### Poisson's ratio and volume per atom calculated for crystals that contain palladium

The following table contains Poisson's ratio and volume per atom for 14 crystals that contain palladium. The values were calculated with UPET 0.3.1 at the PET-OMat-S level.

| crystal | structure | Poisson's ratio | volume per atom (Å³) |
|---|---|---|---|
| MnZnPd2 | Pmmm | 0.3482 | 14.769 |
| NiPdSiGe | P2_1/m | 0.3525 | 14.438 |
| Pd3PtSi4 | P4mm | 0.3569 | 14.585 |
| Eu2AlPd2 | Fdd2 | 0.3219 | 23.296 |
| PdS | P4_2/mmc | 0.3989 | 19.322 |
| Mn5Co4Pd | P4/mmm | 0.3167 | 12.319 |
| Fe2Co3Pd3 | P-4m2 | 0.3077 | 12.953 |
| Pd2Ir2Si3Ge | Pm | 0.3089 | 15.268 |
| Ni2PdPt | R3m | 0.3243 | 13.367 |
| FeCo2Pd | P-6m2 | 0.3591 | 12.339 |
| KEuCu5Pd5 | Cmm2 | 0.3009 | 17.447 |
| CoPdSi2 | P4mm | 0.3322 | 12.870 |
| MnCo2Pd | P4mm | 0.3339 | 12.633 |
| MnFe2Ni5Pd4 | Pmmm | 0.3057 | 12.833 |

The values in the table give no indication of a clear link between the Poisson's ratio and the volume per atom. Among the crystals listed, PdS has the highest Poisson's ratio, at 0.3989, and KEuCu5Pd5 the lowest, at 0.3009.